Here are 7 films that contain indium. The columns show band gap, ionisation energy and electron affinity. These are calculated values. The method is HSE06+D3(BJ)-ATM, and the program is the unnamed code. Before these calculations, the structures were relaxed. The method for that step was PBE.

| crystal | crystal structure | film | band gap (eV) | ionisation energy (eV) | electron affinity (eV) |
|---|---|---|---|---|---|
| InCuSe2(110) | I-42d | 8.3 Å | 1.45 | 5.670 | 4.2 |
| Al3In2Sb5(11-20) | R3m | 9.0 Å | 1.35 | 5.131 | 3.8 |
| GaIn3As4(11-20) | R3m | 4.3 Å | 2.12 | 5.565 | 3.4 |
| GaIn4As5(100) | Imm2 | 8.6 Å | 1.42 | 5.326 | 3.9 |
| Sc3InN4(110) | P4/mmm | 6.8 Å | 2.00 | 4.408 | 2.4 |
| GaInSb2(11-20) | R3m | 11.4 Å | 0.98 | 4.856 | 3.9 |
| InGaZnO4(11-20) | R3m | 6.7 Å | 3.03 | 7.319 | 4.3 |

InGaZnO4(11-20) has the largest electron affinity in the table, at 4.3 eV. Sc3InN4(110) has the smallest, at 2.4 eV. The ionisation energy tends to follow the electron affinity. Crystals whose electron affinity is larger mostly have an ionisation energy that is higher. GaInSb2(11-20) and GaIn3As4(11-20) break this trend. GaInSb2(11-20) has the larger electron affinity of the two, 3.9 eV against 3.4 eV. Yet its ionisation energy is lower: 4.856 eV against 5.565 eV.